## Computed longitudinal speed of sound and basal-plane Drude plasma energy for crystals of four elements

The table holds 15 crystals of four elements. It lists their longitudinal speed of sound and basal-plane Drude plasma energy. The unnamed code was used to compute these with PBEsol.

\begin{tabular}{lrrr}
\hline
crystal & structure & longitudinal speed of sound (km/s) & basal-plane Drude plasma energy (eV) \\
\hline
CoNiCuMo & I-4m2 & 6.1 & 5.0 \\
TaReMoP3 & P-6 & 6.3 & 2.5 \\
TiAlNiRu & P4mm & 6.7 & 4.3 \\
TiAlCoRh & P4mm & 6.3 & 3.7 \\
NbAlCoCu & P4mm & 6.2 & 5.3 \\
ZrAlCuAg & P4mm & 4.9 & 5.0 \\
TaWMoP3 & R3 & 6.3 & 4.3 \\
NbAlCO & P3m1 & 6.9 & 2.5 \\
HfTiCN & P4/mmm & 7.4 & 5.9 \\
VWCS & R3m & 5.9 & 5.3 \\
HfTi2C2N & P-3m1 & 8.0 & 5.3 \\
CuPtIrRu & P4mm & 5.3 & 6.3 \\
HfVWC2 & R3m & 6.1 & 4.2 \\
Nb2VCN2 & I4/mmm & 7.9 & 8.4 \\
TaAlCuAg & P4mm & 4.9 & 5.2 \\
\hline
\end{tabular}

In this table, the basal-plane Drude plasma energy and the longitudinal speed of sound show no clear relation. 3 crystals contain nitrogen. Their mean longitudinal speed of sound is 7.8 km/s. The mean for the others is 6.0 km/s.